Each row of the table belongs to one of 8 crystals of three elements and gives Grüneisen parameter and isotopically pure lattice thermal conductivity at 300 K, calculated with PBEsol in Quantum ESPRESSO.

```
crystal                Grüneisen parameter at 300 K  lattice thermal conductivity at 300 K, single isotopes (W/(m K))
NaInO2 (R-3m)                                  1.45                                                               9.8
CaMg3O4 (Pm-3m)                                1.84                                                              14.1
ScAuSn (half-Heusler)                          1.68                                                              11.3
B3AsN2 (I-4m2)                                 0.99                                                             118.0
KTlO2 (R-3m)                                   1.56                                                               4.5
ZnBeS2 (P-4m2)                                 0.83                                                              33.4
B2PN (P3m1)                                    1.11                                                              57.0
AlBN2 (R3m)                                    1.36                                                              31.7
```

Crystals with a higher isotopically pure lattice thermal conductivity at 300 K mostly have a smaller Grüneisen parameter, though not without exceptions. CaMg3O4 runs against this: its isotopically pure lattice thermal conductivity at 300 K is higher than that of NaInO2 (14.1 W/(m K) against 9.8 W/(m K)), yet its Grüneisen parameter, 1.84, is larger than the 1.45 of NaInO2.

Of the crystals in the table, CaMg3O4 has the largest Grüneisen parameter, 1.84, and ZnBeS2 the smallest Grüneisen parameter, 0.83. For the 3 crystals that contain oxygen, the mean Grüneisen parameter comes to 1.62. The other crystals give a mean of 1.19.